Results for films that contain oxygen: minimum direct gap, electron affinity and ionisation energy

This section reports minimum direct gap, electron affinity and ionisation energy of 10 films that contain oxygen, computed with SCAN in VASP. Structures were taken from a prior relaxation with PBEsol.

| crystal | crystal structure | film | minimum direct gap (eV) | electron affinity (eV) | ionisation energy (eV) |
|---|---|---|---|---|---|
| BeO(11-20) | wurtzite | 13.5 Å | 6.83 | 0.908 | 7.74 |
| TiO2(001) | Pnma | 9.0 Å | 3.14 | 3.905 | 6.92 |
| ZrO2(001) | – | 8 Å, O at the surface | 4.38 | 3.067 | 7.45 |
| AlIn2Cu3O6(100) | C2/m | 14.1 Å | 0.41 | 5.523 | 5.94 |
| BaBiBrO2(100) | I4mm | 6.1 Å | 1.96 | 3.103 | 4.93 |
| Mg4ZnO5(100) | C2/m | 12.9 Å | 0.48 | 3.938 | 4.41 |
| Zn2Te3O8(001) | C2/c | 5.8 Å | 3.68 | 2.443 | 6.12 |
| AlCoO3(10-11) | R-3 | 7.9 Å | 1.09 | 5.518 | 6.46 |
| Al2O3(0001) | – | 9 Å, Al at the surface | 5.62 | 1.405 | 7.00 |
| LaNbO4(001) | I4_1/a | 11.5 Å | 4.41 | 2.866 | 7.18 |

Crystals with a larger minimum direct gap tend to have a higher ionisation energy as well, though not in every case. Al2O3(0001) and ZrO2(001) do not follow this tendency. Al2O3(0001) has the larger minimum direct gap (5.62 eV against 4.38 eV), but its ionisation energy (7.00 eV) is lower than that of ZrO2(001) (7.45 eV). The highest ionisation energy in the table belongs to BeO(11-20) (7.74 eV), the lowest to Mg4ZnO5(100) (4.41 eV).